For 8 crystals of space group P-6m2 I computed the elastic constant C11 and minimum optical phonon frequency using PET-OMAD-S as implemented in UPET 0.3.1. The values are collected below. Unlike the other columns, the mean atomic mass needs no calculation, since the formula fixes it.

```
crystal,mean atomic mass (u),C11 (GPa),min. optical phonon at Γ (cm⁻¹)
Ta2VN3,76,579,121
ZrTaNb2N4,64,484,105
ZnCu6Ge,65,191,98
GaIr2Bi,166,167,84
PtRu5,117,546,73
TaWMoAs3,114,256,56
Zn3TlAs2P,83,87,-53
AlGaPN,35,113,-362
```

The highest elastic constant C11 here belongs to Ta2VN3, at 579 GPa. At the other end is Zn3TlAs2P, with 87 GPa. Crystals with a higher minimum optical phonon frequency mostly have a higher elastic constant C11 as well, though not without exceptions. An exception I find is ZnCu6Ge, whose minimum optical phonon frequency (98 cm⁻¹) is higher than that of PtRu5 (73 cm⁻¹) while its elastic constant C11 (191 GPa) is lower than that of PtRu5 (546 GPa). The 3 crystals that contain tantalum have a mean elastic constant C11 of 440 GPa, the others one of 221 GPa. I list imaginary phonon frequencies as negative numbers in the table. Where one appears, the structure is not stable in the form given here.